Calculated volume per atom, birefringence, maximum zone-centre phonon frequency without LO shift and refractive index of crystals of space group P6_3/mmc

We look at the volume per atom, birefringence, maximum zone-centre phonon frequency without LO shift and refractive index of 13 crystals of space group P6_3/mmc. The numbers are calculated, not measured. The method is PBEsol, and the program is Quantum ESPRESSO.

```
crystal	volume per atom (Å³)	birefringence, extraordinary less ordinary index	max. phonon at Γ, no LO shift (cm⁻¹)	long-wavelength refractive index
RbBr	49.748	0.0503	93	1.484
KBr	43.136	0.0476	129	1.495
CsCaBr3	36.243	0.0154	282	1.748
TiO2	24.150	0.0084	995	1.786
Rb2S	31.622	-0.0504	172	1.982
AlInO3	10.883	-0.0557	760	1.992
BaS	38.545	0.1290	185	1.992
LaAlO3	13.420	-0.0497	893	2.021
CsInO2	16.524	-0.0767	466	2.164
YCuO2	15.041	-0.1411	737	2.254
YAgO2	16.110	-0.0820	655	2.264
YAuO2	16.195	-0.1328	686	2.387
CuScO2	12.525	-0.1738	749	2.475
```

The maximum zone-centre phonon frequency without LO shift and the volume per atom tend to move in opposite directions. A higher maximum zone-centre phonon frequency without LO shift mostly comes with a smaller volume per atom. TiO2 and YCuO2 do not fit the tendency. TiO2 has a higher maximum zone-centre phonon frequency without LO shift (995 cm⁻¹, against 737 cm⁻¹ for YCuO2). Its volume per atom is larger all the same (24.150 Å³, against 15.041 Å³). The series YCuO2 737 cm⁻¹, YAgO2 655 cm⁻¹, YAuO2 686 cm⁻¹ replaces one element by the next one down its group. The maximum zone-centre phonon frequency without LO shift shows no steady trend along it. Of all crystals in the table, TiO2 has the highest maximum zone-centre phonon frequency without LO shift, at 995 cm⁻¹. The lowest maximum zone-centre phonon frequency without LO shift belongs to RbBr, at 93 cm⁻¹.